Below are 8 crystals of space group P6_3/mmc that contain zinc. Their mean nearest-neighbour distance and bulk modulus come from calculations with PBEsol, run in VASP.

```
crystal  mean nearest-neighbour distance (Å)  bulk modulus (GPa)
Zn3Pt2                                2.5374              126.73
KZnAs                                 2.7878               35.38
LaZnPd2                               2.7232               95.94
KZnSb                                 2.9600               28.04
KZnP                                  2.6996               41.44
MgZn3                                 2.7094               69.66
LiZn3                                 2.6586               70.06
Ti2Zn                                 2.6175              122.10
```

For most crystals here, the mean nearest-neighbour distance and the bulk modulus change in opposite directions. A larger mean nearest-neighbour distance usually comes with a lower bulk modulus. Not every pair fits. Compare LaZnPd2 (mean nearest-neighbour distance 2.7232 Å, bulk modulus 95.94 GPa) with KZnP (mean nearest-neighbour distance 2.6996 Å, bulk modulus 41.44 GPa). The mean nearest-neighbour distance is larger for LaZnPd2, and yet the bulk modulus is higher. KZnSb has the largest mean nearest-neighbour distance in the table, 2.9600 Å. At the other end, Zn3Pt2 has the smallest mean nearest-neighbour distance, 2.5374 Å.